For 8 films that contain tellurium, ionisation energy and band gap as calculated with rev-vdW-DF2 using CP2K. Before these calculations, all structures were relaxed with PBEsol.

```
crystal             crystal structure    film  ionisation energy (eV)  band gap (eV)
GeSnTe2(010)                       Cm   6.5 Å                    4.53            0.3
Cu2GeTe3(100)                    Imm2   4.3 Å                    4.56            0.5
Ge4SnTe5(010)                      Cm   8.4 Å                    4.59            0.6
LiBiTeSe(100)                  Pmn2_1   6.7 Å                    5.06            0.6
GeSnSb2Te3Se2(010)                 Cm   5.9 Å                    4.57            0.8
CdHgTeSe(11-20)                   R3m   4.5 Å                    5.36            1.4
BaAl2Te4(100)                    I422  16.9 Å                    5.44            1.7
Cd5TeSe2S2(100)                  Imm2   4.3 Å                    5.84            2.0
```

Where band gap is larger, ionisation energy is mostly higher as well. An exception is GeSnSb2Te3Se2(010): its band gap is larger than that of LiBiTeSe(100) (0.8 eV against 0.6 eV), yet its ionisation energy is lower (4.57 eV against 5.06 eV).